**Crystals of the Cu3Au type, calculated lattice parameter a, density and formation energy**

Calculated values (SevenNet-0, SevenNet 0.13.0) of the lattice parameter a, density and formation energy are tabulated for 12 crystals of the Cu3Au type.

\begin{tabular}{lrrr}
\hline
crystal & a (Å) & density (g/cm³) & formation energy (eV/atom) \\
\hline
AuBi3 & 4.8353 & 12.102 & 0.15 \\
LaIn3 & 4.7998 & 7.259 & -0.50 \\
MgSn3 & 4.7214 & 6.002 & -0.04 \\
LuIn3 & 4.6176 & 8.761 & -0.34 \\
MgCd3 & 4.4539 & 6.795 & -0.06 \\
TaAg3 & 4.1602 & 11.636 & 0.41 \\
MgAu3 & 4.1472 & 14.322 & -0.40 \\
ScAl3 & 4.1185 & 2.993 & -0.46 \\
Ti3Mn & 3.9414 & 5.385 & -0.05 \\
TaRu3 & 3.9057 & 13.494 & -0.20 \\
CrRh3 & 3.8095 & 10.835 & -0.15 \\
Ni3Rh & 3.6139 & 9.816 & 0.06 \\
\hline
\end{tabular}

Lattice parameter a: maximum for AuBi3 (4.8353 Å), minimum for Ni3Rh (3.6139 Å). In this set, the lattice parameter a and the density appear unrelated. The lattice parameter a of MgAu3 (4.1472 Å) is close to that of ScAl3 (4.1185 Å). Their densities, 14.322 g/cm³ and 2.993 g/cm³, differ clearly.